### Crystals of space group P3m1 that contain platinum: mean nearest-neighbour distance and density of states near the Fermi level

For 10 crystals of space group P3m1 that contain platinum, the mean nearest-neighbour distance and density of states near the Fermi level were calculated with LDA in SIESTA, and the results are collected in the table. The mean atomic mass follows from the formula alone and does not come from the calculations.

```
crystal    mean nearest-neighbour distance (Å)  mean atomic mass (u)  DOS within 0.2 eV of the Fermi level (states/eV per atom)
PtW2S6                                    2.40                  83.9                                                      0.369
Al3NiPt                                   2.45                  66.9                                                      0.203
Co5CuPt2                                  2.46                  93.5                                                      0.869
CoNiPt2                                   2.48                 126.9                                                      1.172
FeNiPt                                    2.48                 103.2                                                      0.860
Pt3Se5S                                   2.49                 112.5                                                      0.234
Pt3TeSe5                                  2.55                 123.1                                                      0.308
Pt3Te2Se4                                 2.58                 128.5                                                      0.327
PtMoTeSe3                                 2.58                 109.3                                                      0.569
PtTeSe                                    2.60                 133.9                                                      0.347
```

Of the crystals in the table, PtTeSe has the largest mean nearest-neighbour distance at 2.60 Å, and PtW2S6 has the smallest, at 2.40 Å. As a rule, the crystals with the larger mean nearest-neighbour distance are also those whose mean atomic mass is higher. PtMoTeSe3 and CoNiPt2 go against this tendency. The mean nearest-neighbour distance of PtMoTeSe3 is larger (2.58 Å against 2.48 Å), while its mean atomic mass is lower: 109.3 u against 126.9 u.